# Change in volume per atom, substitution energy and density of states near the Fermi level for a set of point defects in crystals that contain tungsten

For 9 point defects in crystals that contain tungsten, the change in volume per atom, substitution energy and density of states near the Fermi level were calculated with rVV10 using the unnamed code, and the results are collected in the following table.

| crystal | crystal structure | defect | change in volume (%) | substitution energy (eV) | DOS within 0.4 eV of the Fermi level (states/eV per atom) |
|---|---|---|---|---|---|
| VWTe2Se2 | P-6m2 | S-doped, cell of 24 atoms | -0.83 | -0.51 | 0.33 |
| TaW3Te4Se4 | P3m1 | Br-doped, cell of 36 atoms | -0.89 | 0.41 | 0.41 |
| NbWSe4 | P-6m2 | Cl-doped, cell of 24 atoms | -0.58 | -1.27 | 0.31 |
| ZrWTe2S2 | P-6m2 | Se-doped, cell of 24 atoms | -1.14 | -0.62 | 0.52 |
| TaWMo2S8 | Pmm2 | I-doped, cell of 24 atoms | 1.92 | 1.40 | 0.28 |
| NbW3Se8 | P-6m2 | I-doped, cell of 36 atoms | 1.02 | 1.35 | 0.30 |
| NbWSeS3 | Cm | Te-doped, cell of 24 atoms | 1.52 | 0.85 | 0.48 |
| ReW3SeS7 | P3m1 | Te-doped, cell of 36 atoms | 2.04 | 1.61 | 0.23 |
| NbWS4 | P-6m2 | Sb-doped, cell of 24 atoms | 3.11 | 4.69 | 0.24 |

Where the change in volume per atom is larger, the substitution energy is mostly higher too. Against this trend, Cl-doped NbWSe4 has a larger change in volume per atom than Br-doped TaW3Te4Se4 (-0.58 % and -0.89 %), but a substitution energy that is lower, -1.27 eV as opposed to 0.41 eV. Averaged over the 3 crystals that contain tellurium, the substitution energy is -0.24 eV. For the remaining crystals the mean is 1.44 eV. Of all the entries, Sb-doped NbWS4 reaches the highest substitution energy and Cl-doped NbWSe4 the lowest substitution energy, at 4.69 eV and -1.27 eV respectively.

Only neutral defects are treated. For their energies, atoms are exchanged with the pure elements.